## Films that contain oxygen, computed work function, mean nearest-neighbour distance and density of states near the Fermi level

This table holds calculated work function, mean nearest-neighbour distance and density of states near the Fermi level for 9 films that contain oxygen. The calculations used PBE as implemented in CP2K 2026.2.

| crystal | crystal structure | film | work function (eV) | mean nearest-neighbour distance (Å) | DOS within 0.2 eV of the Fermi level (states/eV per atom) |
|---|---|---|---|---|---|
| TaWO4(100) | Cmmm | 10.5 Å | 4.032 | 1.9695 | 0.5 |
| SrRuO3(001) | Pnma | 5.5 Å | 4.275 | 2.0505 | 1.0 |
| Ir5Se2O8(100) | – | 11 Å, Se at the surface | 4.795 | 2.0226 | 0.7 |
| NbRuO2(110) | – | 8 Å, Ru at the surface | 4.927 | 2.0253 | 0.7 |
| WO2(110) | P4_2/mnm | 10.5 Å | 4.978 | 1.9514 | 0.4 |
| IrO2(001) | rutile | 9.5 Å | 4.980 | 1.9358 | 0.7 |
| Ir5S2O8(100) | – | 11 Å, S at the surface | 5.075 | 2.0054 | 0.6 |
| CuO(101) | – | 8 Å, O at the surface | 5.627 | 1.8879 | 0.7 |
| TiIrO4(100) | Cmmm | 9.6 Å | 5.959 | 1.9377 | 0.6 |

In most cases, the work function is smaller where the mean nearest-neighbour distance is larger. Compare NbRuO2(110) and TaWO4(100): mean nearest-neighbour distance 2.0253 Å against 1.9695 Å, work function 4.927 eV against 4.032 eV. Despite the larger mean nearest-neighbour distance, NbRuO2(110) has the larger work function. For TiIrO4(100) the work function is 5.959 eV, the largest work function listed. For TaWO4(100) it is 4.032 eV, the smallest work function listed.